## Results for films that contain cobalt: mean nearest-neighbour distance, maximum atomic spin moment and density of states near the Fermi level

The table below lists the mean nearest-neighbour distance, maximum atomic spin moment and density of states near the Fermi level of 8 films that contain cobalt, calculated with LDA in the unnamed plane-wave code.

| crystal | crystal structure | film | mean nearest-neighbour distance (Å) | max. spin moment of an atom (μB) | DOS within 0.2 eV of the Fermi level (states/eV per atom) |
|---|---|---|---|---|---|
| Fe3CoB2(110) | Fmm2 | 5.3 Å | 2.0186 | 2.304 | 0.9 |
| Co2Pt3Ir(11-20) | – | 8 Å, Ir at the surface | 2.5296 | 1.801 | 1.5 |
| FeCo2Pt3(11-20) | – | 8 Å, Fe at the surface | 2.5105 | 3.004 | 1.2 |
| Fe3CoNiPt(11-20) | P3m1 | 4.0 Å | 2.3567 | 2.916 | 1.0 |
| CoPt(11-20) | R-3m | 6.6 Å | 2.4747 | 1.920 | 1.3 |
| FeCo2Pt(010) | C2/m | 3.9 Å | 2.3506 | 2.802 | 1.3 |
| Co2NiPt3(11-20) | – | 8 Å, Ni at the surface | 2.5062 | 1.867 | 1.4 |
| Co2Ni2Pd(110) | I4mm | 3.5 Å | 2.3207 | 1.869 | 1.3 |

The largest maximum atomic spin moment in the table belongs to FeCo2Pt3(11-20), at 3.004 μB, and the smallest to Co2Pt3Ir(11-20), at 1.801 μB. There is a broad tendency for a larger maximum atomic spin moment to go with a lower density of states near the Fermi level. The tendency does not hold for FeCo2Pt3(11-20) and Fe3CoB2(110). The maximum atomic spin moment is 3.004 μB for FeCo2Pt3(11-20) and 2.304 μB for Fe3CoB2(110), while the density of states near the Fermi level is 1.2 states/eV per atom and 0.9 states/eV per atom respectively, so the density of states near the Fermi level of FeCo2Pt3(11-20) is higher. The mean maximum atomic spin moment is 2.756 μB among the 4 crystals that contain iron and 1.864 μB among the rest.